# Sheets that contain bromine, band gap and electron affinity from calculation

Listed are 11 sheets that contain bromine with their band gap and electron affinity, as calculated with HSE06 in VASP. All structures are those obtained by prior relaxation with PBEsol.

```
crystal     band gap (eV)  electron affinity (eV)
YBrO                  6.1                    2.00
MgBr2                 6.1                    2.07
CdBr2                 4.6                    3.37
NiBr2                 3.3                    3.86
CuTe2Br               1.9                    3.99
CuSbBr4               1.9                    4.03
InSb2Se4Br            1.7                    4.24
LiBiBr4               3.3                    4.26
HgBr2                 3.3                    4.44
Na2ReIBr5             2.7                    4.60
AuBr                  1.4                    5.34
```

Electron affinity and band gap tend to move in opposite directions, a larger electron affinity mostly going with a smaller band gap. HgBr2 departs from this: its electron affinity is larger than that of CuTe2Br (4.44 eV against 3.99 eV), yet its band gap is larger (3.3 eV against 1.9 eV). A second deviation occurs between Na2ReIBr5 and InSb2Se4Br, where the larger electron affinity belongs to Na2ReIBr5 (4.60 eV against 4.24 eV) but the band gap of Na2ReIBr5, 2.7 eV, is larger than that of InSb2Se4Br, 1.7 eV.